A table of formation energy, maximum atomic spin moment, band gap on the k-point mesh and volume per atom for crystals that contain nickel

We calculated the formation energy, maximum atomic spin moment, band gap on the k-point mesh and volume per atom of 20 crystals that contain nickel with PBE+U, using VASP 6.6.1. The table shows the results. Zero stands for any gap under 0.1 eV.

| crystal | structure | formation energy (eV/atom) | max. spin moment of an atom (μB) | gap on the k-point mesh (eV) | volume per atom (Å³) |
|---|---|---|---|---|---|
| Rb2Ni3PbF12 | R-3m | -2.49 | 1.8 | 1.17 | 16.84 |
| NiHg3O4 | P6_3mc | -0.56 | 1.9 | 0.18 | 16.53 |
| K3Mn2NiO6 | P-1 | -1.74 | 3.8 | 1.06 | 16.24 |
| Sr2NiBiO5 | Ima2 | -2.14 | 1.8 | 0.00 | 16.13 |
| SrNiSe2O6 | C2/c | -1.76 | 1.8 | 2.60 | 15.85 |
| Eu2Ni5Cu5 | Pmmm | -0.10 | 6.7 | 0.00 | 14.92 |
| Sr5NiSn3O12 | P31m | -2.56 | 1.7 | 2.01 | 14.76 |
| EuNi9As5 | P6_3/mmc | -0.43 | 6.7 | 0.00 | 14.66 |
| EuNi3C | Imma | -0.06 | 6.7 | 0.00 | 14.01 |
| Sr2CdNi3O6 | Fmmm | -1.67 | 1.7 | 1.54 | 13.99 |
| NiWPb2O6 | Fm-3m | -1.75 | 1.8 | 3.11 | 13.07 |
| Ca4NiMoO8 | Cmmm | -2.67 | 1.8 | 1.76 | 12.85 |
| Ni2Cu2O3 | Fddd | -0.82 | 1.7 | 0.83 | 12.68 |
| NaCrNiF6 | P4_2nm | -2.82 | 2.9 | 3.91 | 12.39 |
| TaNi3Ag2O8 | R-3m | -1.40 | 1.7 | 0.00 | 12.20 |
| Ni2AsO5 | I4_1/amd | -1.36 | 1.7 | 0.00 | 11.88 |
| Gd2MnNiO6 | P2_1/c | -2.80 | 6.8 | 1.81 | 11.47 |
| Mn8Zn3NiO16 | P-4m2 | -1.89 | 3.9 | 0.19 | 11.16 |
| MnNiSiO4 | Pnma | -2.33 | 4.6 | 2.83 | 11.13 |
| Li3Mn2Ni2O8 | P-1 | -1.82 | 3.1 | 0.00 | 9.46 |

With a formation energy of -1.74 eV/atom, K3Mn2NiO6 is very close to NiWPb2O6 (-1.75 eV/atom), but its band gap on the k-point mesh of 1.06 eV differs clearly from the 3.11 eV of NiWPb2O6. As a tendency, the band gap on the k-point mesh decreases as the formation energy increases, so crystals with a higher formation energy mostly show a smaller band gap on the k-point mesh. Sr2CdNi3O6 and Sr2NiBiO5 break the pattern. The formation energy is -1.67 eV/atom for Sr2CdNi3O6 and -2.14 eV/atom for Sr2NiBiO5, yet the band gap on the k-point mesh of Sr2CdNi3O6, 1.54 eV, is larger than the 0.00 eV of Sr2NiBiO5.